## Density, volume per atom and elastic constant C12 computed for crystals that contain tellurium

The following table gives calculated density, volume per atom and elastic constant C12 for 7 crystals that contain tellurium. The calculations used PBEsol and were carried out with VASP 6.6.1.

```
crystal     structure  density (g/cm³)  volume per atom (Å³)  C12 (GPa)
InAgHg2Te4      I-42m             6.97                  33.8      37.66
BaTe3         P-42_1m             6.47                  33.4      29.00
MgTe3         P-42_1m             5.16                  32.8      38.05
NbTe4          P4/mcc             7.01                  28.6      19.69
Ge3Te2Se       I4/mmm             6.27                  24.4      58.56
ZnBeTeSe          R3m             5.21                  22.4      39.09
NiTe2            Pa-3             8.29                  21.0      62.97
```

Values of the elastic constant C12 lie between 19.69 GPa, for NbTe4, and 62.97 GPa, for NiTe2. Across the table, the elastic constant C12 mostly falls as the volume per atom rises, though not in every case. InAgHg2Te4 and NbTe4 run against the tendency: with a volume per atom of 33.8 Å³ against 28.6 Å³, InAgHg2Te4 has the larger volume per atom, whereas its elastic constant C12, 37.66 GPa against 19.69 GPa, is higher.